For 9 crystals of space group Cm, the table gives the effective electron mass and band gap as obtained from mBJ calculations carried out with VASP. Before these calculations, the structures were relaxed with a different method, PBEsol. The column with the mean atomic mass is taken from the formula of each crystal rather than computed.

```
crystal,electron mass (mₑ),band gap (eV),mean atomic mass (u)
MgGeO3,0.41,1.569,28.99
Sc5AlGaN7,0.45,1.400,29.97
ScGa3O6,0.42,4.950,35.01
Sc2Zn2AlInO8,0.42,3.607,35.03
ZrSiGeN4,0.28,1.169,35.42
Zr3GeO8,1.11,4.707,39.52
BaZr2PbO6,0.81,4.356,62.30
GaIn3Sb3As,0.03,0.375,106.80
Mg2CdHgTe4,0.20,1.776,109.00
```

The band gap ranges from 0.375 eV for GaIn3Sb3As to 4.950 eV for ScGa3O6. As a rule, though not always, a crystal with a larger effective electron mass also has a larger band gap. An exception is found in Sc5AlGaN7 and Mg2CdHgTe4, where the crystal with the larger effective electron mass, Sc5AlGaN7 (0.45 mₑ against 0.20 mₑ), has the smaller band gap, 1.400 eV against 1.776 eV. If we separate the 5 crystals that contain oxygen from the others, their mean band gap is 3.838 eV against 1.180 eV.

These results say nothing about whether all of the crystals can be made. A number of them exist only on paper.